Calculated degree of spin polarisation near the Fermi level and formation energy of crystals that contain manganese

In this table you will find 13 crystals that contain manganese. I computed their degree of spin polarisation near the Fermi level and formation energy with PBEsol, running SIESTA 5.4.2. The mean atomic mass in the table is not a result of the calculations. It follows directly from the formula.

| crystal | structure | degree of spin polarisation (%) | mean atomic mass (u) | formation energy (eV/atom) |
|---|---|---|---|---|
| Mn3CdGe2 | P6/mmm | 38.7 | 70.41 | 0.12 |
| MnFeCo2Ni | Fmm2 | 14.3 | 57.47 | 0.11 |
| Mn3Sn2IN | R3m | 36.5 | 77.59 | 0.03 |
| Mn3Ga | Fm-3m | 25.7 | 58.63 | 0.02 |
| MnCoNi6 | P4/mmm | 61.3 | 58.25 | -0.03 |
| MnNi6Pt | P4/mmm | 38.6 | 75.27 | -0.06 |
| Mn2GaB | Pmn2_1 | 13.0 | 47.60 | -0.09 |
| Mn2FeNi4Pt | Pmm2 | 17.9 | 74.45 | -0.09 |
| MnAlCo2 | Heusler | 82.3 | 49.95 | -0.36 |
| TiMnSi2 | P2_1 | 5.3 | 39.74 | -0.53 |
| MnZnO2 | I4_1/amd | 37.9 | 38.08 | -1.53 |
| MnFeF6 | R-3 | 32.0 | 28.10 | -2.43 |
| Sr2VMnO6 | Fm-3m | 65.8 | 37.71 | -2.80 |

I find the highest degree of spin polarisation near the Fermi level for MnAlCo2, at 82.3 %, and the lowest for TiMnSi2, at 5.3 %. In this set, the degree of spin polarisation near the Fermi level and the formation energy appear to vary independently of each other.